We calculated the mean nearest-neighbour distance and effective electron mass of 8 crystals with the cubic perovskite structure with r2SCAN, using VASP 6.6.1, and the results are collected in the table. The mean atomic mass comes straight from the formula and is not an outcome of the calculations.

| crystal | mean nearest-neighbour distance (Å) | mean atomic mass (u) | electron mass (mₑ) |
|---|---|---|---|
| LiPbBr3 | 3.190 | 91 | 0.219 |
| AgNbO3 | 2.144 | 50 | 0.407 |
| LuGaO3 | 2.047 | 59 | 0.497 |
| CsSrCl3 | 3.069 | 65 | 0.422 |
| YAlO3 | 1.992 | 33 | 0.468 |
| CaLiH3 | 1.954 | 10 | 0.479 |
| CaSiO3 | 1.935 | 23 | 0.384 |
| CsHgF3 | 2.489 | 78 | 0.347 |

There is a tendency here: where the mean nearest-neighbour distance is larger, the mean atomic mass is mostly higher as well. The tendency does not always hold. For AgNbO3 the mean nearest-neighbour distance is 2.144 Å, for LuGaO3 it is 2.047 Å. The mean atomic mass of AgNbO3 is 50 u, which is lower than the 59 u of LuGaO3. The largest mean nearest-neighbour distance in the table belongs to LiPbBr3, at 3.190 Å, and the smallest to CaSiO3, at 1.935 Å.